# Calculated outward shift of the neighbours, density of states near the Fermi level and maximum shift of a host atom of oxygen vacancies in crystals that contain oxygen

For 13 oxygen vacancies in crystals that contain oxygen, the table gives the outward shift of the neighbours, density of states near the Fermi level and maximum shift of a host atom as calculated with PBEsol in VASP 6.6.1.

| crystal | crystal structure | defect | mean outward shift of neighbours (Å) | DOS within 0.4 eV of the Fermi level (states/eV per atom) | max. shift of a host atom (Å) |
|---|---|---|---|---|---|
| AgO | P4_2/mmc | O vacancy, cell of 31 atoms | -0.2 | 0.43 | 0.25 |
| Sr2CaTa3O9 | P4/mmm | O vacancy (site 1 of 4), cell of 29 atoms | -0.2 | 0.27 | 0.16 |
| TaWO4 | Cmmm | O vacancy (next to 1 Ta and 2 W), cell of 23 atoms | -0.1 | 0.33 | 0.21 |
| NbO | Pm-3m | O vacancy, cell of 23 atoms | -0.1 | 0.41 | 0.09 |
| BaNb2PbO6 | P4/mmm | O vacancy (2-fold site), cell of 39 atoms | -0.1 | 0.26 | 0.29 |
| ZrHfNb2O8 | Pm | O vacancy (next to 2 Nb and 1 Zr), cell of 23 atoms | -0.1 | 0.42 | 0.20 |
| Ba3HfNb2O9 | P4/mmm | O vacancy (site 4 of 4), cell of 29 atoms | 0.0 | 0.32 | 0.03 |
| IrMoO5 | Amm2 | O vacancy (next to 1 Ir and 1 Mo), +1.2% biaxial strain in the (001) plane, cell of 27 atoms | 0.0 | 0.38 | 0.48 |
| Ba2TiNbO6 | P4/mmm | O vacancy (next to 2 Nb), cell of 29 atoms | 0.0 | 0.32 | 0.05 |
| TiNbPb2O6 | P4/mmm | O vacancy (next to 2 Nb), cell of 29 atoms | 0.1 | 0.29 | 0.18 |
| MnO2 | rutile | O vacancy, cell of 23 atoms | 0.1 | 0.33 | 0.15 |
| Re3MoO12 | P4/mmm | O vacancy (site 5 of 5), cell of 31 atoms | 0.1 | 0.26 | 0.10 |
| CrO2 | P4_2/mnm | O vacancy, cell of 23 atoms | 0.2 | 0.36 | 0.28 |

In the table, the largest maximum shift of a host atom belongs to the O vacancy in IrMoO5 (0.48 Å) and the smallest maximum shift of a host atom to the O vacancy in Ba3HfNb2O9 (0.03 Å). No clear relation between maximum shift of a host atom and density of states near the Fermi level appears in these data.